Crystals that contain copper: volume per atom and density

For 13 crystals that contain copper we calculated the volume per atom and density with CHGNet 0.3.0 in the chgnet package, and the results are gathered in the table below. Note on the columns: the mean atomic mass follows from the formula alone and does not depend on the calculations.

| crystal | structure | volume per atom (Å³) | mean atomic mass (u) | density (g/cm³) |
|---|---|---|---|---|
| Co6Cu | R-3m | 10.98 | 59.6 | 9.01 |
| CuO | rock salt | 9.48 | 39.8 | 6.97 |
| LaHf2CuO6 | P4/mmm | 13.69 | 65.5 | 7.95 |
| TlCuSe2 | I-42d | 26.25 | 106.5 | 6.73 |
| SrCu2Sb2 | P4/nmm | 22.78 | 91.6 | 6.68 |
| NiCu | WC type | 11.19 | 61.1 | 9.07 |
| AlGaCu2O4 | Pnnm | 10.78 | 36.0 | 5.54 |
| CdCu2SnTe4 | I-42m | 31.21 | 108.6 | 5.78 |
| ZnCu3S4 | P-43m | 18.30 | 48.0 | 4.36 |
| CuPdO2 | R-3m | 11.60 | 50.5 | 7.23 |
| Al3CoCu | I4mm | 13.22 | 40.7 | 5.11 |
| RbMnCuS2 | I-4m2 | 22.05 | 53.6 | 4.04 |
| GaCuO2 | R-3m | 11.38 | 41.3 | 6.03 |

Crystals with a larger volume per atom mostly have a higher mean atomic mass as well, although the trend is not strict. The tendency does not hold for ZnCu3S4 and NiCu. Although the volume per atom of ZnCu3S4 is larger (18.30 Å³ against 11.19 Å³), its mean atomic mass is lower than that of NiCu (48.0 u against 61.1 u). If we separate out the 5 crystals that contain oxygen, their mean volume per atom is 11.39 Å³, against 19.50 Å³ for the remainder of the table.